# Crystals that contain oxygen: band gaps

The table holds 8 crystals that contain oxygen. It lists their band gaps. CP2K 2026.2 was used to compute these with PBE. A separate relaxation with LDA gave the crystal structures. Unlike the other values, the mean atomic mass is not computed. It comes from the formula alone.

```
crystal    structure  band gap (eV)  mean atomic mass (u)
Sr3Te2O9        R-3c          2.402                 47.29
HfVO4         Pmc2_1          0.000                 48.90
MoTe3O12       Im-3m          0.463                 41.92
TiO2          P3_121          3.523                 26.62
TiIrO3           R3c          0.000                 57.62
Cs4WSeO6          P3          2.369                 74.20
CsRbW4O12      F-43m          0.000                 63.65
ZrTiO4          P2_1          2.613                 33.85
```

The mean atomic mass mostly falls as the band gap grows. A few crystals may break this pattern. Cs4WSeO6 and HfVO4 go against this tendency. Cs4WSeO6 has the larger band gap, 2.369 eV against 0.000 eV. Yet its mean atomic mass is higher, 74.20 u against 48.90 u.

Band gaps calculated with PBE are usually smaller than measured ones.